### Calculated density of states near the Fermi level and mean nearest-neighbour distance for films that contain titanium

The following table holds calculated values of the density of states near the Fermi level and mean nearest-neighbour distance for 9 films that contain titanium. The calculations were done with PBEsol in CP2K.

| crystal | crystal structure | film | DOS within 0.2 eV of the Fermi level (states/eV per atom) | mean nearest-neighbour distance (Å) |
|---|---|---|---|---|
| TiSi2(001) | – | 7 Å, Si at the surface | 0.5 | 2.4609 |
| Ti2CN(110) | P4/mmm | 4.2 Å | 0.4 | 2.0634 |
| LaTiSi2(100) | Pmn2_1 | 3.7 Å | 1.0 | 2.5666 |
| HfTi2CN2(010) | Immm | 4.4 Å | 0.4 | 2.1061 |
| TiNbRu2(110) | Heusler | 8.7 Å | 0.7 | 2.5973 |
| TiGe2(001) | Fddd | 8.7 Å | 0.9 | 2.6343 |
| TiAl3(100) | I4/mmm | 5.7 Å | 0.9 | 2.7095 |
| TiTaSi(001) | – | 7 Å, Ta at the surface | 1.1 | 2.5816 |
| ZrTiCoSi2(100) | I-4m2 | 7.6 Å | 0.8 | 2.4463 |

Although their mean nearest-neighbour distances are nearly the same, 2.5973 Å for TiNbRu2(110) and 2.5816 Å for TiTaSi(001), the two differ clearly in density of states near the Fermi level: 0.7 states/eV per atom for TiNbRu2(110), 1.1 states/eV per atom for TiTaSi(001). Where the mean nearest-neighbour distance is larger, the density of states near the Fermi level is mostly higher too. This does not hold for TiAl3(100) and TiTaSi(001). The mean nearest-neighbour distance of TiAl3(100) is larger (2.7095 Å against 2.5816 Å), but its density of states near the Fermi level is lower, at 0.9 states/eV per atom against 1.1 states/eV per atom.